## Calculated density and band gap of crystals of space group Cmcm that contain sulfur

For 9 crystals of space group Cmcm that contain sulfur, the density and band gap were calculated with r2SCAN+rVV10. The calculations were performed with the unnamed plane-wave code, and the results are collected in the table. The mean atomic mass is not a calculated quantity. It follows directly from the chemical formula.

| crystal | density (g/cm³) | band gap (eV) | mean atomic mass (u) |
|---|---|---|---|
| MgS | 2.343 | 3.43 | 28 |
| SrNiS2O | 4.464 | 0.00 | 45 |
| ZnS | 4.406 | 0.62 | 49 |
| NbS2 | 4.392 | 0.00 | 52 |
| SrPdS2O | 4.956 | 0.00 | 55 |
| Y2TlCuS4 | 5.267 | 1.03 | 72 |
| CdS | 5.556 | 0.77 | 72 |
| SrPtS2O | 6.220 | 0.40 | 73 |
| Pb3SO6 | 7.113 | 3.08 | 75 |

No clear relation between the band gap and the mean atomic mass is apparent in this table.